Here are 16 crystals that contain oxygen with their effective electron mass and band gap, calculated with PBE using GPAW 26.7.0. These calculations start from structures that had already been relaxed with PBEsol. The mean atomic mass in the table is not a calculated result. It follows directly from the formula.

| crystal | structure | electron mass (mₑ) | mean atomic mass (u) | band gap (eV) |
|---|---|---|---|---|
| Si3CO8 | Cmmm | 0.547 | 18.7 | 2.11 |
| Si3SnO8 | Immm | 0.342 | 27.6 | 3.35 |
| YScAl2O6 | R32 | 3.151 | 28.4 | 4.07 |
| MgZn2O3 | C2/m | 0.243 | 33.8 | 1.82 |
| MgSc2Ga2CdO8 | Pm | 0.366 | 35.3 | 2.48 |
| MgZn3O4 | P3m1 | 0.209 | 35.6 | 1.22 |
| TiSnSe4O12 | P-1 | 2.357 | 37.5 | 2.70 |
| ZrHfSiGeO8 | I-4m2 | 1.490 | 41.5 | 4.79 |
| ScInO3 | R3c | 0.398 | 41.6 | 2.88 |
| AlInCu2O4 | P-3m1 | 0.537 | 41.6 | 0.73 |
| MgCdO2 | P-4m2 | 0.222 | 42.2 | 1.09 |
| ZnTeO4 | F-43m | 0.437 | 42.8 | 1.73 |
| MgZn2Cd3O6 | Cm | 0.121 | 49.0 | 0.53 |
| In2O3 | Ia-3 | 0.177 | 55.5 | 1.13 |
| BaHf2SnO6 | Pmm2 | 0.873 | 70.9 | 3.23 |
| BaHf2PbO6 | Pmm2 | 0.909 | 79.8 | 3.57 |

There is a tendency for a larger effective electron mass to come with a larger band gap. Si3CO8 doesn't follow this. Its effective electron mass is larger than that of Si3SnO8 (0.547 mₑ against 0.342 mₑ), yet its band gap, 2.11 eV, is smaller than the 3.35 eV of Si3SnO8. In terms of band gap, the range runs from 0.53 eV for MgZn2Cd3O6 up to 4.79 eV for ZrHfSiGeO8.